# A table of gap between filled and empty levels and maximum atomic spin moment for point defects in crystals that contain nitrogen

This table gathers calculated values of gap between filled and empty levels and maximum atomic spin moment for 6 point defects in crystals that contain nitrogen. The calculations used DSH and were run in VASP. The crystal structures were relaxed beforehand with r2SCAN.

\begin{tabular}{lrrrr}
\hline
crystal & crystal structure & defect & gap between filled and empty levels (eV) & max. spin moment of an atom (μB) \\
\hline
Mg2InSbN4 & Pmn2\_1 & Ge-doped, cell of 32 atoms & 1.43 & 0.53 \\
GaN & wurtzite & 25\% Au & 0.00 & 0.05 \\
AlN & rock salt & Zn-doped, cell of 32 atoms & 0.00 & 0.07 \\
MgCN2 & R-3m & Ge-doped, cell of 64 atoms & 2.36 & 0.33 \\
GeN2 & Pa-3 & O-doped, cell of 24 atoms & 2.60 & 0.60 \\
Si3N4 & P31c & Au-doped, cell of 28 atoms & 0.00 & 0.49 \\
\hline
\end{tabular}

As a general tendency, the maximum atomic spin moment is larger in crystals whose gap between filled and empty levels is larger. Ge-doped MgCN2 and Ge-doped Mg2InSbN4 go against this trend: Ge-doped MgCN2 has the larger gap between filled and empty levels of the two (2.36 eV against 1.43 eV), yet its maximum atomic spin moment is smaller (0.33 μB against 0.53 μB).